# Gold-doped crystals and their calculated change in volume per atom and distance to the site's neighbours

The change in volume per atom and distance to the site's neighbours of 11 gold-doped crystals were calculated with SevenNet-0, using SevenNet 0.13.0, and are collected in the table.

| crystal | crystal structure | defect | change in volume (%) | mean distance to neighbours (Å) |
|---|---|---|---|---|
| HfRu | Cmmm | Au-doped, −2% biaxial strain in the (110) plane, cell of 32 atoms | 1.1 | 3.04 |
| PtSn | NiAs type | Au-doped, cell of 32 atoms | 0.7 | 2.84 |
| Al2CdTe4 | I-4 | Au-doped, cell of 35 atoms | −1.0 | 2.75 |
| FePd | R-3m | Au-doped, cell of 32 atoms | 0.4 | 2.72 |
| Zn2Pt | antifluorite | Au-doped, cell of 24 atoms | 0.9 | 2.67 |
| FeNi | P4/mmm | Au-doped, cell of 32 atoms | 2.2 | 2.61 |
| FeNi3 | Cu3Au type | Au-doped, cell of 32 atoms | 2.0 | 2.59 |
| Co4NiSi10 | C2/m | Au-doped, cell of 30 atoms | 4.0 | 2.58 |
| InAs | zinc blende | Au-doped, cell of 32 atoms | −1.3 | 2.55 |
| CdS | wurtzite | Au-doped, −0.8% biaxial strain in the (0001) plane, cell of 36 atoms | −0.4 | 2.45 |
| MgZnO2 | R-3m | Au-doped, cell of 28 atoms | 3.6 | 2.36 |

The smallest change in volume per atom in the table is that of Au-doped InAs (−1.3 %), and the largest change in volume per atom is that of Au-doped Co4NiSi10 (4.0 %). Within the present data, the distance to the site's neighbours gives no clear indication of the change in volume per atom. The mean change in volume per atom is 2.7 % among the 3 crystals that contain nickel and 0.5 % among the remainder.